Table of band gaps for crystals that contain indium

The band gaps listed here for 11 crystals that contain indium are calculated values (PBE+D3(BJ), VASP 6.6.1). The mean atomic mass follows directly from each formula and is not an output of the calculations.

```
crystal,band gap (eV),mean atomic mass (u)
AlInSe2 (Cm),1.156,75
Al2In2Se3S (P3m1),1.024,69
Ga7InSe7S (P3m1),0.766,74
AlIn4SbAs2P2 (C2),0.378,82
AlIn2As3 (P3m1),0.202,80
Zn2In2S5 (P6_3mc),0.183,58
Ga3InSb4 (P3m1),0.000,101
GaInSbAs (R3m),0.000,95
InBi2SbTe6 (Cm),0.000,142
In2CuBi2 (I4mm),0.000,142
InAuBr2 (P3m1),0.000,118
```

If the table is split, the 3 crystals that contain selenium come to a mean band gap of 0.982 eV, the rest to 0.095 eV. Crystals with a higher mean atomic mass tend to have a smaller band gap. The tendency fails for AlInSe2 compared with Zn2In2S5. Its mean atomic mass is higher (75 u against 58 u), but its band gap is larger (1.156 eV against 0.183 eV).